For 15 crystals that contain tin, the minimum direct gaps listed here were calculated with PBE0, using the unnamed plane-wave code. Before these calculations, the structures were relaxed with another method, PBE. Only the mean atomic mass was not calculated, since it follows directly from the formula.

```
crystal             mean atomic mass (u)  minimum direct gap (eV)
SiSn (R3m)                          73.4                     1.56
HfSnO4 (I4_1/amd)                   60.2                     4.79
Ba3ZrSn2O9 (P-3m1)                  59.0                     5.10
Sn3N4 (P31c)                        58.9                     2.01
Ba2TiSnO6 (P4mm)                    53.7                     5.13
Ba2TiSnO6 (P4/mmm)                  53.7                     4.20
Ba2TiSnO6 (Pmm2)                    53.7                     4.40
KLaSn2O6 (P4/mmm)                   51.1                     3.93
SnO2 (rutile)                       50.2                     3.05
Sr3ZrSn2O9 (P-3m1)                  49.0                     5.50
Sr2TiSnO6 (I4/m)                    43.8                     5.27
Mg2SnO4 (spinel)                    33.0                     4.25
ZnSi2SnO7 (C2)                      32.0                     5.68
Mg2SiSnO6 (R3)                      29.1                     5.89
MgSi2SnO7 (C2)                      28.3                     5.88
```

With 5.89 eV, Mg2SiSnO6 has the largest minimum direct gap in the table, and SiSn has the smallest, at 1.56 eV. A higher mean atomic mass is, for the most part, accompanied by a smaller minimum direct gap. An exception appears with Ba3ZrSn2O9 and SnO2. Although Ba3ZrSn2O9 has the higher mean atomic mass (59.0 u against 50.2 u), its minimum direct gap of 5.10 eV is larger than the 3.05 eV of SnO2. Despite almost equal mean atomic masses, 59.0 u for Ba3ZrSn2O9 and 58.9 u for Sn3N4, the two differ clearly in minimum direct gap: 5.10 eV against 2.01 eV.

Calculations of this kind do not show whether all of these crystals can be made, and some of them exist only on paper.